Below are the mean nearest-neighbour distance and surface energy for 8 films with (11-20) faces. All values come from SevenNet-0 calculations that I ran in SevenNet.

```json
[
  {"crystal": "AlBN2(11-20)", "crystal structure": "R3m", "film": "4.3 Å", "mean nearest-neighbour distance (Å)": 1.57, "surface energy (J/m²)": 1.379},
  {"crystal": "MgGeN2(11-20)", "crystal structure": "P3m1", "film": "4.8 Å", "mean nearest-neighbour distance (Å)": 1.87, "surface energy (J/m²)": 1.187},
  {"crystal": "SiSnC(11-20)", "crystal structure": "P3m1", "film": "7.3 Å", "mean nearest-neighbour distance (Å)": 2.09, "surface energy (J/m²)": 1.024},
  {"crystal": "Al3Cu(11-20)", "crystal structure": "R-3m", "film": "4.3 Å", "mean nearest-neighbour distance (Å)": 2.56, "surface energy (J/m²)": 0.985},
  {"crystal": "Si2GeSnC2(11-20)", "crystal structure": "P3m1", "film": "5.2 Å", "mean nearest-neighbour distance (Å)": 1.95, "surface energy (J/m²)": 0.573},
  {"crystal": "AlAu2Sn(11-20)", "crystal structure": "P-6m2", "film": "4.1 Å", "mean nearest-neighbour distance (Å)": 2.61, "surface energy (J/m²)": 0.418},
  {"crystal": "Zn5Te2Se2S(11-20)", "crystal structure": "R3m", "film": "8.3 Å", "mean nearest-neighbour distance (Å)": 2.44, "surface energy (J/m²)": 0.217},
  {"crystal": "MgZnCd3Te5(11-20)", "crystal structure": "R3m", "film": "9.0 Å", "mean nearest-neighbour distance (Å)": 2.75, "surface energy (J/m²)": 0.184}
]
```

The data show an inverse link between mean nearest-neighbour distance and surface energy, although some crystals may not follow it. Not every crystal fits. Compared with Si2GeSnC2(11-20), SiSnC(11-20) has a larger mean nearest-neighbour distance (2.09 Å versus 1.95 Å) but a higher surface energy (1.024 J/m² versus 0.573 J/m²). I find the largest mean nearest-neighbour distance for MgZnCd3Te5(11-20), 2.75 Å, and the smallest mean nearest-neighbour distance for AlBN2(11-20), 1.57 Å.